**Crystals of space group Pmmn: volume per atom, density and formation energy**

The volume per atom, density and formation energy shown here for 14 crystals of space group Pmmn are calculated values. SevenNet 0.13.0 was used, with SevenNet-l3i5 as the method.

```
crystal,volume per atom (Å³),density (g/cm³),formation energy (eV/atom)
HfTiN2,10.74,9.828,-1.763
FeNi3,10.91,8.823,-0.092
TaNbN2,10.94,11.460,-0.904
Ni3Ru,11.53,9.976,0.059
Ni3Pd,12.07,9.714,0.010
MgTi2O5,12.56,3.305,-2.864
CoPdSi2,12.57,7.316,-0.336
SrCu2O3,13.60,5.344,-1.333
LiTa3O8,13.84,6.778,-2.732
Ta2O5,14.17,7.400,-2.842
Nb2O5,14.70,4.290,-2.534
NaTa3O8,14.78,6.497,-2.744
KTa3O8,16.10,6.102,-2.774
Ag3Sn,19.54,9.398,-0.023
```

When the crystals are compared by formation energy, those with the higher values are mostly found to have a higher density too. SrCu2O3 and Ta2O5 go against this. Although the formation energy of SrCu2O3 (−1.333 eV/atom) is higher than that of Ta2O5 (−2.842 eV/atom), a lower density is obtained for SrCu2O3: 5.344 g/cm³ against 7.400 g/cm³. For MgTi2O5 and Ta2O5, almost equal values of formation energy are found, −2.864 eV/atom and −2.842 eV/atom, while the density differs clearly: 3.305 g/cm³ against 7.400 g/cm³.